### Densities of states near the Fermi level of crystals that contain copper

For 11 crystals that contain copper, the table gives densities of states near the Fermi level. The values come from r2SCAN calculations run in VASP 6.6.1. Geometries come from a prior relaxation with PBEsol. Mean atomic masses come straight from the formulas, not from the calculations.

<table>
<tr><th>crystal</th><th>DOS within 0.2 eV of the Fermi level (states/eV per atom)</th><th>mean atomic mass (u)</th></tr>
<tr><td>Al4Cu (Ccce)</td><td>0.30</td><td>34.29</td></tr>
<tr><td>SrCuO2 (Cmcm)</td><td>0.17</td><td>45.79</td></tr>
<tr><td>CaCu2P2 (I4/mmm)</td><td>0.26</td><td>45.82</td></tr>
<tr><td>AlCu4 (R-3m)</td><td>0.28</td><td>56.23</td></tr>
<tr><td>TaCuS3 (Amm2)</td><td>0.36</td><td>68.14</td></tr>
<tr><td>NiCu2Ag (P2)</td><td>0.48</td><td>73.41</td></tr>
<tr><td>NiCu4Ag3 (Pmm2)</td><td>0.28</td><td>79.56</td></tr>
<tr><td>Zr4CuAg (C2/m)</td><td>0.59</td><td>89.39</td></tr>
<tr><td>TiCuRuW (P4mm)</td><td>0.61</td><td>99.08</td></tr>
<tr><td>CuSn3 (P6_3/mmc)</td><td>0.55</td><td>104.92</td></tr>
<tr><td>Ta2AlCu (Pmmm)</td><td>0.47</td><td>113.11</td></tr>
</table>

Crystals with a higher mean atomic mass mostly have a higher density of states near the Fermi level as well. The trend does not hold for Ta2AlCu and Zr4CuAg. Although the mean atomic mass of Ta2AlCu is higher (113.11 u versus 89.39 u), its density of states near the Fermi level is lower (0.47 states/eV per atom versus 0.59 states/eV per atom). The tendency also fails for CaCu2P2 and Al4Cu. Although CaCu2P2 has the higher mean atomic mass of the two (45.82 u versus 34.29 u), its density of states near the Fermi level is lower: 0.26 states/eV per atom against 0.30 states/eV per atom. The density of states near the Fermi level is highest for TiCuRuW and lowest for SrCuO2, at 0.61 states/eV per atom and 0.17 states/eV per atom respectively.